# Calculated density, mean nearest-neighbour distance and band gap for crystals that contain fluorine

I ran 11 crystals that contain fluorine through SIESTA 5.4.2 at the PW91 level. The table gives their density, mean nearest-neighbour distance and band gap. The mean atomic mass isn't a calculated result. It follows from the formula.

```
crystal                    density (g/cm³)  mean nearest-neighbour distance (Å)  band gap (eV)  mean atomic mass (u)
CsCaF3 (cubic perovskite)             4.01                                 2.47          6.981                 46.00
Na5LiF6 (P-3m1)                       2.66                                 2.30          6.232                 19.66
LiZnAlF6 (P312)                       3.75                                 1.89          5.819                 23.70
CsBrF6 (R-3)                          3.60                                 2.08          3.791                 40.85
SrCd3F8 (Pm-3m)                       5.55                                 2.40          3.425                 48.07
CsCdF3 (cubic perovskite)             5.37                                 2.46          3.316                 60.46
Nb3O7F (Cmmm)                         5.00                                 1.98          1.454                 37.25
CsHgF3 (cubic perovskite)             6.47                                 2.52          1.131                 78.10
Sb3O7F (Cmmm)                         5.67                                 2.03          0.000                 45.12
ZrNbF6 (Fm-3m)                        3.39                                 2.08          0.000                 37.26
CuSbF4 (Cmmm)                         4.77                                 2.14          0.000                 43.55
```

- There is a rough trend. A higher mean atomic mass mostly comes with a larger mean nearest-neighbour distance.
- Na5LiF6 and Sb3O7F are a counterexample. With 45.12 u against 19.66 u, Sb3O7F has the higher mean atomic mass. But its mean nearest-neighbour distance is smaller: 2.03 Å, against 2.30 Å for Na5LiF6.
- LiZnAlF6 has the smallest mean nearest-neighbour distance here, 1.89 Å. At the other end is CsHgF3, with 2.52 Å.

With PW91, band gaps usually come out smaller than the measured values. PW91 usually gives volumes slightly larger than measured. So the densities come out slightly too low.